### Mean nearest-neighbour distance and elastic constant C44 of crystals of space group I-42m

Listed are 10 crystals of space group I-42m with their mean nearest-neighbour distance and elastic constant C44, as calculated with PET-OMat-S in UPET 0.3.1.

```json
[
  {"crystal": "TaCu3Se4", "mean nearest-neighbour distance (Å)": 2.4352, "C44 (GPa)": 20.76},
  {"crystal": "AlFe6PN2", "mean nearest-neighbour distance (Å)": 1.9906, "C44 (GPa)": 60.72},
  {"crystal": "AlCd2AgO4", "mean nearest-neighbour distance (Å)": 1.9742, "C44 (GPa)": 31.60},
  {"crystal": "BeHg3O4", "mean nearest-neighbour distance (Å)": 1.9096, "C44 (GPa)": 13.93},
  {"crystal": "NaZn2AlTe4", "mean nearest-neighbour distance (Å)": 2.7065, "C44 (GPa)": 15.58},
  {"crystal": "GaCu2AgSe4", "mean nearest-neighbour distance (Å)": 2.4369, "C44 (GPa)": 17.25},
  {"crystal": "ScZn2CuSe4", "mean nearest-neighbour distance (Å)": 2.4780, "C44 (GPa)": 23.94},
  {"crystal": "ZnGa2SnN4", "mean nearest-neighbour distance (Å)": 2.0055, "C44 (GPa)": 117.90},
  {"crystal": "Zn2AlCuSe4", "mean nearest-neighbour distance (Å)": 2.4428, "C44 (GPa)": 39.09},
  {"crystal": "Mn2AlAgO4", "mean nearest-neighbour distance (Å)": 1.9375, "C44 (GPa)": 39.90}
]
```

The elastic constant C44 is highest for ZnGa2SnN4, at 117.90 GPa, and lowest for BeHg3O4, at 13.93 GPa. There is no evident relation between the mean nearest-neighbour distance and the elastic constant C44 among the crystals listed. Similar mean nearest-neighbour distance does not mean similar elastic constant C44: AlCd2AgO4 and ZnGa2SnN4 have 1.9742 Å and 2.0055 Å, but 31.60 GPa and 117.90 GPa.